Computed density of states near the Fermi level, distance to the site's neighbours and change in volume per atom for chlorine-doped crystals

For 12 chlorine-doped crystals, the following table gives the density of states near the Fermi level, distance to the site's neighbours and change in volume per atom as calculated with HSE06 in the unnamed plane-wave code.

| crystal | crystal structure | defect | DOS within 0.4 eV of the Fermi level (states/eV per atom) | mean distance to neighbours (Å) | change in volume (%) |
|---|---|---|---|---|---|
| ZrTe | WC type | Cl-doped, cell of 36 atoms | 0.275 | 2.86 | -0.94 |
| Zr5Te4 | I4/m | Cl-doped, cell of 27 atoms | 0.493 | 2.80 | -1.47 |
| Hf5Te4 | I4/m | Cl-doped, cell of 27 atoms | 0.403 | 2.80 | -1.22 |
| La2CuO4 | I4/mmm | Cl-doped, cell of 35 atoms | 0.078 | 2.69 | 2.85 |
| NbS | NiAs type | Cl-doped, cell of 36 atoms | 0.511 | 2.67 | 0.73 |
| Ti5Se4 | I4/m | Cl-doped, cell of 27 atoms | 0.508 | 2.56 | -0.80 |
| Cu3AsSe4 | I-42m | Cl-doped, cell of 32 atoms | 0.234 | 2.55 | 0.33 |
| TiS | NiAs type | Cl-doped, cell of 36 atoms | 0.395 | 2.54 | 0.28 |
| HfN | rock salt | Cl-doped, cell of 54 atoms | 0.281 | 2.51 | 1.86 |
| Sr2RuO4 | I4/mmm | Cl-doped, cell of 35 atoms | 0.282 | 2.43 | 3.53 |
| Ba3TiTa2O9 | P-3m1 | Cl-doped, cell of 45 atoms | 0.220 | 2.40 | 2.79 |
| TiC | rock salt | Cl-doped, cell of 54 atoms | 0.142 | 2.35 | 1.79 |

Looking down the distance to the site's neighbours column, the largest value belongs to Cl-doped ZrTe (2.86 Å) and the smallest to Cl-doped TiC (2.35 Å). A larger distance to the site's neighbours mostly goes with a smaller change in volume per atom in this table, although the trend is not strict. Not every crystal fits, though. Cl-doped La2CuO4 has a larger distance to the site's neighbours than Cl-doped TiS (2.69 Å against 2.54 Å), yet a larger change in volume per atom (2.85 % against 0.28 %). Comparing Cl-doped Sr2RuO4 with Cl-doped TiC gives a further exception. Although Cl-doped Sr2RuO4 has the larger distance to the site's neighbours of the two (2.43 Å versus 2.35 Å), its change in volume per atom is larger: 3.53 % for Cl-doped Sr2RuO4 and 1.79 % for Cl-doped TiC. Taking the 3 crystals that contain tellurium on their own, their distance to the site's neighbours averages 2.82 Å. For the remaining crystals the mean is 2.52 Å. Compare Cl-doped La2CuO4 with Cl-doped NbS: the distance to the site's neighbours is almost equal, 2.69 Å against 2.67 Å, while the change in volume per atom is 2.85 % against 0.73 %.